### Results for crystals of three elements: density of states near the Fermi level and Fermi velocity

In this table you will find 13 crystals of three elements. I computed their density of states near the Fermi level and Fermi velocity with MS2, running VASP. These values rest on structures that had already been relaxed, using PBE rather than the present method. I have included the mean atomic mass, but it was not calculated in the same sense as the other columns. It comes from the formula alone.

```
crystal	DOS within 0.2 eV of the Fermi level (states/eV per atom)	mean atomic mass (u)	mean Fermi velocity (×10⁵ m/s)
InAgBi2 (Immm)	0.486	160.16	8.76
InCuAu2 (P4/mmm)	0.297	143.08	11.59
MgIrAs2 (R3m)	0.514	91.59	4.71
Ni2BrN (P3m1)	0.970	52.82	2.34
NbVN2 (P3m1)	0.435	42.97	2.90
ZrVN2 (P-6m2)	0.502	42.55	3.01
Hg2SeS (R-3m)	0.466	128.05	4.79
NbAlN2 (P3m1)	0.444	36.98	3.08
NbMoN2 (P-6m2)	0.467	54.22	4.67
NaDyS2 (R-3m)	0.666	62.40	0.87
AlCu2Ag (Cmmm)	0.285	65.49	9.85
Ni2AuIr (Pmmm)	1.010	126.64	3.08
Al2CoPt (P4/mmm)	0.286	76.99	7.11
```

The Fermi velocity ranges from 0.87 ×10⁵ m/s for NaDyS2 up to 11.59 ×10⁵ m/s for InCuAu2. Broadly, I see Fermi velocity and mean atomic mass rising and falling together here, in the sense that a higher Fermi velocity tends to come with a higher mean atomic mass. Not every pair fits. For NbAlN2 and NaDyS2 the Fermi velocity is 3.08 ×10⁵ m/s and 0.87 ×10⁵ m/s, the mean atomic mass 36.98 u and 62.40 u, so NbAlN2 has the lower mean atomic mass in spite of its higher Fermi velocity.